### Change in volume per atom and substitution energy for a set of zirconium-doped crystals

The change in volume per atom and substitution energy listed here for 9 zirconium-doped crystals are calculated values (MACE-MPA-0, MACE 0.3.16).

| crystal | crystal structure | defect | change in volume (%) | substitution energy (eV) |
|---|---|---|---|---|
| TiCdAg2O4 | P-3m1 | Zr-doped, cell of 32 atoms | 2.787 | -0.74 |
| YSc2Al2N5 | R3m | Zr-doped, cell of 40 atoms | 0.363 | -0.09 |
| HfC | rock salt | Zr-doped, cell of 32 atoms | 0.323 | 0.35 |
| Hf3TaNb2N6 | P3m1 | Zr-doped, cell of 48 atoms | 0.134 | 0.20 |
| TiMo | CsCl type | Zr-doped, cell of 32 atoms | 1.616 | 0.46 |
| Ta2O5 | Cmmm | Zr-doped, cell of 28 atoms | 1.913 | 0.26 |
| TiSiC2 | R3m | Zr-doped, −1% biaxial strain in the (0001) plane, cell of 64 atoms | 0.427 | 0.55 |
| Ti2Cu | I4/mmm | Zr-doped, cell of 27 atoms | 1.347 | 0.19 |
| Ti4Al3Ga | Pmmm | Zr-doped, cell of 32 atoms | 1.244 | 0.09 |

A plot of substitution energy against change in volume per atom for these crystals would show scatter rather than a trend. Of all entries, Zr-doped TiSiC2 reaches the highest substitution energy, 0.55 eV, while Zr-doped TiCdAg2O4 has the lowest substitution energy, -0.74 eV.